The following data cover 7 crystals that contain aluminium. Their density, shear modulus and volume per atom were calculated with SevenNet-0+D3(BJ), using SevenNet.

| crystal | structure | density (g/cm³) | shear modulus (GPa) | volume per atom (Å³) |
|---|---|---|---|---|
| AlGaWO6 | P-42_1m | 6.774 | 95 | 10.26 |
| AlHgAsSe | R3m | 6.210 | 18 | 25.50 |
| LuAl2GaO6 | C2/m | 5.726 | 76 | 11.44 |
| AlGa2As3 | Imm2 | 4.737 | 29 | 22.86 |
| Al2Ga2SbAs3 | Cm | 4.651 | 24 | 24.10 |
| Sc3Al2N5 | C2/m | 4.233 | 128 | 10.16 |
| AlGaInP3 | Cm | 3.865 | 30 | 21.80 |

The shear modulus ranges from 18 GPa for AlHgAsSe to 128 GPa for Sc3Al2N5. Arranged by volume per atom, the crystals stand in the reverse of their sequence by shear modulus.